Calculated degree of spin polarisation near the Fermi level, maximum atomic spin moment and Fermi velocity of crystals that contain nickel

The table below collects the degree of spin polarisation near the Fermi level, maximum atomic spin moment and Fermi velocity for 9 crystals that contain nickel. Every value comes from an SCAN calculation carried out in VASP. The geometries come from an earlier relaxation with PBE and were kept as they were for the present calculations.

```
crystal             degree of spin polarisation (%)  max. spin moment of an atom (μB)  mean Fermi velocity (×10⁵ m/s)
Ni3Pd (P-6m2)                                    79                              0.87                            2.41
CoNi2Pd (I4/mmm)                                 77                              2.12                            2.89
NbNi3 (Cu3Au type)                               68                              0.37                            1.61
Fe2NiPt (P3m1)                                   65                              3.02                            3.28
FeCo2Ni (P4/mmm)                                 62                              2.96                            4.20
MnFeNi2 (P4/mmm)                                 55                              3.67                            4.33
MnFe2Ni (P3m1)                                   55                              3.04                            2.75
Co2NiRu (P4/mmm)                                 26                              1.95                            3.27
MnNi2Ge (Heusler)                                20                              3.80                            5.10
```

In general, the Fermi velocity follows the maximum atomic spin moment: where the maximum atomic spin moment is larger, the Fermi velocity is usually higher too. One departure from this trend is MnFe2Ni: its maximum atomic spin moment of 3.04 μB is larger than that of FeCo2Ni (2.96 μB), yet its Fermi velocity, 2.75 ×10⁵ m/s, is lower than the 4.20 ×10⁵ m/s of FeCo2Ni. The maximum atomic spin moment ranges from 0.37 μB for NbNi3 up to 3.80 μB for MnNi2Ge. Averaged over the 3 crystals that contain manganese, the maximum atomic spin moment is 3.50 μB. For the remaining crystals the mean is 1.88 μB.